Results for crystals with the cubic perovskite structure: mean nearest-neighbour distance and density

The table lists the mean nearest-neighbour distance and density of 9 crystals with the cubic perovskite structure, which I calculated with PBEsol in VASP.

| crystal | mean nearest-neighbour distance (Å) | density (g/cm³) |
|---|---|---|
| ErVO3 | 2.041 | 8.3 |
| NdCrO3 | 2.052 | 7.5 |
| NdVO3 | 2.060 | 7.3 |
| AgMoO3 | 2.099 | 7.2 |
| MgAuF3 | 2.125 | 7.6 |
| CaPbO3 | 2.273 | 6.6 |
| KHgF3 | 2.450 | 5.3 |
| BaTiS3 | 2.580 | 4.3 |
| KCrBr3 | 2.799 | 4.0 |

- Of all entries, ErVO3 shows the highest density, at 8.3 g/cm³, while the lowest density belongs to KCrBr3, at 4.0 g/cm³.
- In general, where the mean nearest-neighbour distance is larger, the density tends to be lower.
- An exception to this tendency: MgAuF3 has a mean nearest-neighbour distance of 2.125 Å, above the 2.060 Å of NdVO3, but its density (7.6 g/cm³) is higher than that of NdVO3 (7.3 g/cm³).
- The mean density is 7.4 g/cm³ for the 5 crystals that contain oxygen and 5.3 g/cm³ for the remaining ones.